**Calculated maximum atomic spin moment and band gap on the k-point mesh of crystals that contain molybdenum**

For 13 crystals that contain molybdenum, the table gives the maximum atomic spin moment and band gap on the k-point mesh, as calculated with r2SCAN in VASP. Structures: relaxed with PBE+U before these calculations. Zero stands for any gap under 0.1 eV. The column of mean atomic mass is derived from the formula alone.

```
crystal	structure	mean atomic mass (u)	max. spin moment of an atom (μB)	gap on the k-point mesh (eV)
Sr4NiMoO8	Cmmm	45.2	1.7	1.17
Co2WMoO8	C2/m	43.8	2.7	1.13
CsVMo2O8	C2/m	42.0	1.8	0.79
Sr4CrMo2O12	P1	41.4	2.0	0.68
Ni5MoO8	C2/m	37.0	1.6	0.60
LiVMo2O8	C2/c	31.5	1.8	0.57
Fe2Mo2O7	Fdd2	37.8	3.6	0.35
LiNiMo2O8	C2/c	32.1	1.8	0.16
Ca2FeMoO6	P2_1/c	32.8	3.7	0.13
VMn2MoO8	C2/m	32.1	4.2	0.00
FeCo2MoO6	R3	36.6	4.0	0.00
Mn5MoO8	C2	35.6	4.5	0.00
Co2IrMoO8	C2/m	44.5	2.7	0.00
```

Band gap on the k-point mesh and maximum atomic spin moment mostly run opposite: a larger band gap on the k-point mesh usually means a smaller maximum atomic spin moment. Counterexample: Co2WMoO8 and LiVMo2O8. Band gap on the k-point mesh: 1.13 eV and 0.57 eV. Maximum atomic spin moment: 2.7 μB and 1.8 μB. So Co2WMoO8 has the larger band gap on the k-point mesh and yet the larger maximum atomic spin moment. Another exception follows from the values. Band gap on the k-point mesh: Ca2FeMoO6 0.13 eV, Co2IrMoO8 0.00 eV. Maximum atomic spin moment: Ca2FeMoO6 3.7 μB, Co2IrMoO8 2.7 μB. Thus Ca2FeMoO6 has the larger band gap on the k-point mesh of the two, while its maximum atomic spin moment is larger. Mn5MoO8 has the largest maximum atomic spin moment in the table, 4.5 μB, and Ni5MoO8 the smallest, 1.6 μB.